**Transverse speed of sound and longitudinal speed of sound for a set of crystals of two elements**

Calculations with PBEsol, carried out in the unnamed plane-wave code, provide the transverse speed of sound and longitudinal speed of sound of the 10 crystals of two elements listed in the table below.

```
crystal    structure  transverse speed of sound (km/s)  longitudinal speed of sound (km/s)
TaNb7         I4/mmm                              1.89                                4.86
SrCa            Pmma                              1.91                                3.36
CoGe2         I4/mmm                              1.94                                4.64
LiPt8         I4/mmm                              2.25                                4.43
CoPt3     Cu3Au type                              2.35                                4.62
HfO2            I4/m                              2.35                                4.54
InN      zinc blende                              2.76                                5.46
Si5Sn3          Pmm2                              2.97                                5.30
ReGe2           C2/m                              3.00                                5.20
HfO2          P2_1/c                              3.14                                5.69
```

Crystals with a higher longitudinal speed of sound tend to have a higher transverse speed of sound as well, although the relation is not strict. The tendency does not hold for TaNb7 and LiPt8. The longitudinal speed of sound is 4.86 km/s for TaNb7 and 4.43 km/s for LiPt8, but the transverse speed of sound of TaNb7, 1.89 km/s, is lower than the 2.25 km/s of LiPt8. A further exception is found for CoGe2 and HfO2 (I4/m). Although CoGe2 has the higher longitudinal speed of sound (4.64 km/s against 4.54 km/s), its transverse speed of sound of 1.94 km/s is lower than that of HfO2 (I4/m), which is 2.35 km/s.